Let me start with what is in the table: 12 crystals of space group P3m1 and their volume per atom and Fermi velocity, each value from a VASP 6.6.1 calculation with PBEsol.

```
crystal,volume per atom (Å³),mean Fermi velocity (×10⁵ m/s)
MnSiSb2,26.452,4.031
MgSiAs2,23.917,2.994
Ta2GeSn,21.962,4.236
InBSbAs,21.162,7.550
CoCuAuSn,16.595,3.448
IrTeO,16.454,2.438
CoIrMo2,13.877,3.518
CoRuMo2,13.720,3.320
AlCoPt,13.047,3.203
TaCo2Cu,12.765,2.768
AlCoCu,11.949,2.583
LiCuO2,9.430,1.265
```

Nothing in the table has a volume per atom above that of MnSiSb2, 26.452 Å³, or below that of LiCuO2, 9.430 Å³. Broadly, crystals with a larger volume per atom also have a higher Fermi velocity, though not every pair follows this. Not every pair fits. With 23.917 Å³, MgSiAs2 has a larger volume per atom than CoIrMo2 (13.877 Å³), and still its Fermi velocity of 2.994 ×10⁵ m/s is lower than that of CoIrMo2, 3.518 ×10⁵ m/s. If you put IrTeO next to AlCoPt, you see the tendency fail again. The volume per atom of IrTeO is larger (16.454 Å³ against 13.047 Å³), but its Fermi velocity (2.438 ×10⁵ m/s) is lower than that of AlCoPt (3.203 ×10⁵ m/s). On average, the 6 crystals that contain cobalt come to a volume per atom of 13.659 Å³, while the remaining crystals average 19.896 Å³.